Calculated Debye temperature and mean nearest-neighbour distance of crystals that contain nickel

For 17 crystals that contain nickel, we calculated the Debye temperature and mean nearest-neighbour distance using EAM as implemented in LAMMPS 22 Jul 2025, and the results are collected here.

| crystal | structure | elastic Debye temperature (K) | mean nearest-neighbour distance (Å) |
|---|---|---|---|
| CoNi4Pd5 | P-6m2 | 303.09 | 2.651 |
| Co2NiPt3 | C2/m | 282.47 | 2.604 |
| FeNiPdPt | Pmmm | 282.66 | 2.603 |
| NiPd | P3m1 | 313.48 | 2.586 |
| Ni2Pd | C2/c | 321.90 | 2.553 |
| Fe2NiPt | I4/mmm | 276.70 | 2.547 |
| CoNi5Pt2 | Immm | 332.90 | 2.531 |
| Fe3Co3Ni4Pd2 | Cm | 345.71 | 2.530 |
| Fe2NiPt | R3m | 273.28 | 2.528 |
| Co2NiPd | R-3m | 354.38 | 2.520 |
| Al2Co3Ni2Cu3 | Pm | 345.16 | 2.514 |
| Fe2Ni4CuPt | P2/m | 350.02 | 2.511 |
| FeNi2 | CdI2 type | 404.96 | 2.503 |
| FeCo2Ni4Pt | P-4m2 | 358.34 | 2.495 |
| FeCoNiCu | Pmn2_1 | 377.08 | 2.494 |
| Co6NiPt | Pmm2 | 355.21 | 2.492 |
| CoNi2Cu | P4mm | 431.36 | 2.489 |

In this set, the Debye temperature spans 273.28 K (Fe2NiPt (R3m)) to 431.36 K (CoNi2Cu). The Debye temperature and the mean nearest-neighbour distance broadly move in opposite directions: where the Debye temperature is higher, the mean nearest-neighbour distance is mostly smaller. NiPd and Fe2NiPt (R3m) go against this trend: NiPd has the higher Debye temperature of the two (313.48 K against 273.28 K), yet its mean nearest-neighbour distance is larger (2.586 Å against 2.528 Å). CoNi4Pd5 and Fe2NiPt (I4/mmm) do not follow the tendency either, since CoNi4Pd5 has the higher Debye temperature (303.09 K vs. 276.70 K) while its mean nearest-neighbour distance is larger than that of Fe2NiPt (I4/mmm) (2.651 Å vs. 2.547 Å). For the 4 crystals that contain copper, the Debye temperature averages 375.90 K. The other crystals average 323.47 K.